# Calculated formation energy and maximum atomic spin moment for crystals of space group Pmc2_1 that contain silicon

GPAW was used with PBEsol to calculate formation energy and maximum atomic spin moment. The calculations cover 9 crystals of space group Pmc2_1 that contain silicon. The table below gives the results. Unlike the other values, the mean atomic mass requires no calculation. The formula determines it.

```
crystal,formation energy (eV/atom),mean atomic mass (u),max. spin moment of an atom (μB)
VCo4Si,-0.356,52.5,0.44
Mg3CoSi2O8,-2.487,22.6,2.54
MnFeW2Si4,-0.117,73.9,1.11
Co4SiGe,-0.356,56.1,0.39
NbIr2MoSi2,-0.718,104.9,0.30
TaIr2MoSi2,-0.696,119.6,0.33
V2SiGe,-0.288,50.6,0.46
Mg3FeSi2O8,-2.533,22.4,3.48
VPdPtSi,-0.387,95.1,0.97
```

- The largest maximum atomic spin moment in the table is that of Mg3FeSi2O8, 3.48 μB. The smallest is that of NbIr2MoSi2, 0.30 μB.
- As a rule, the mean atomic mass is lower in crystals whose maximum atomic spin moment is larger.
- The tendency does not hold for every pair. For MnFeW2Si4, the maximum atomic spin moment is larger than for VCo4Si (1.11 μB and 0.44 μB), but the mean atomic mass is higher (73.9 u and 52.5 u).